Formation energies of crystals that contain indium

Below you'll find formation energies for 13 crystals that contain indium. These are calculated values. I used Quantum ESPRESSO 7.5 with PBEsol. The mean atomic mass is not a result of the runs. It comes from the formula.

| crystal | structure | formation energy (eV/atom) | mean atomic mass (u) |
|---|---|---|---|
| In4AsP3 | R-3m | −0.040 | 78 |
| AlInAuAs3 | Cm | −0.036 | 94 |
| Al2GaIn3Sb6 | P3m1 | −0.081 | 100 |
| InIO3 | P6_3 | −0.513 | 58 |
| AlGaInP3 | Pc | −0.381 | 51 |
| GaIn2N3 | P-3m1 | 0.073 | 57 |
| AlInB10As12 | Cm | 0.097 | 48 |
| Sr2InTlHg4 | R-3m | −0.450 | 162 |
| InCdSbS | R3m | −0.288 | 95 |
| AlInBAs3 | Imm2 | 0.013 | 63 |
| Na2ScInF6 | Fm-3m | −2.815 | 32 |
| GaIn3N4 | P6_3mc | −0.167 | 59 |
| In12Bi2SbAs3P6 | P1 | −0.098 | 97 |

In this set, formation energy and mean atomic mass look unrelated. Of all these crystals, AlInB10As12 has the highest formation energy and Na2ScInF6 the lowest. The values are 0.097 eV/atom and −2.815 eV/atom.